## Table of maximum gap near the Fermi level, substitution energy, change in volume per atom and distance to the site's neighbours for scandium-doped crystals

Maximum gap near the Fermi level, substitution energy, change in volume per atom and distance to the site's neighbours of 7 scandium-doped crystals, from PBEsol calculations in VASP.

| crystal | crystal structure | defect | max. gap near the Fermi level (eV) | substitution energy (eV) | change in volume (%) | mean distance to neighbours (Å) |
|---|---|---|---|---|---|---|
| AlBN2 | P3m1 | Sc-doped, −2% biaxial strain in the (0001) plane, cell of 32 atoms | 2.758 | 1.66 | 1.55 | 1.947 |
| ZrHfO4 | Pmn2_1 | Sc-doped, cell of 24 atoms | 3.821 | 2.44 | -0.08 | 2.108 |
| CaIn2O4 | spinel | Sc-doped, cell of 28 atoms | 1.977 | -0.23 | -0.54 | 2.035 |
| La2O3 | P-3m1 | Sc-doped, cell of 45 atoms | 3.766 | 0.36 | -0.77 | 2.517 |
| ZrO2 | P4_2/nmc | Sc-doped, cell of 24 atoms | 3.892 | 2.72 | -0.12 | 2.087 |
| SnSO | P2_13 | Sc-doped, cell of 24 atoms | 0.567 | -3.55 | -0.85 | 2.087 |
| Si4SnC5 | P3m1 | Sc-doped, cell of 40 atoms | 1.131 | -1.23 | -0.68 | 2.115 |

Crystals with a higher substitution energy mostly have a larger change in volume per atom. An exception is Sc-doped ZrO2: its substitution energy is higher than that of Sc-doped AlBN2 (2.72 eV against 1.66 eV), yet its change in volume per atom is smaller (-0.12 % against 1.55 %).